Films with (11-20) faces: ionisation energy, electron affinity and band gap

The table gives ionisation energy, electron affinity and band gap of 8 films with (11-20) faces. These are calculated values, obtained with PBEsol in GPAW.

```
crystal               crystal structure                    film  ionisation energy (eV)  electron affinity (eV)  band gap (eV)
Zn5Si5Se2C5S3(11-20)                  –  8 Å, Se at the surface                     4.8                    3.96          0.806
In2AsP(11-20)                       R3m                   8.4 Å                     5.1                    4.01          1.061
GaCuSeS(11-20)                     P3m1                   7.7 Å                     5.2                    4.46          0.710
MgSnN2(11-20)                      P3m1                   5.1 Å                     5.2                    4.86          0.333
LiInAsCl(11-20)                     R3m                   8.4 Å                     5.2                    3.63          1.575
InAuTe2(11-20)                     P3m1                   4.5 Å                     5.3                    3.88          1.442
Cd2HgSeS2(11-20)                   P3m1                   8.4 Å                     5.7                    4.55          1.198
LiInTe2(11-20)                     P3m1                   4.5 Å                     5.8                    3.68          2.135
```

The electron affinity of MgSnN2(11-20) is the largest in the set (4.86 eV). The electron affinity of LiInAsCl(11-20) is the smallest (3.63 eV). The trend is negative. Crystals whose electron affinity is larger usually show a smaller band gap. The trend fails for Cd2HgSeS2(11-20) and Zn5Si5Se2C5S3(11-20). Of the two, Cd2HgSeS2(11-20) has the larger electron affinity, at 4.55 eV against 3.96 eV. Yet its band gap of 1.198 eV is larger than the 0.806 eV of Zn5Si5Se2C5S3(11-20). The 4 crystals that contain indium have a mean electron affinity of 3.80 eV. The others average 4.46 eV.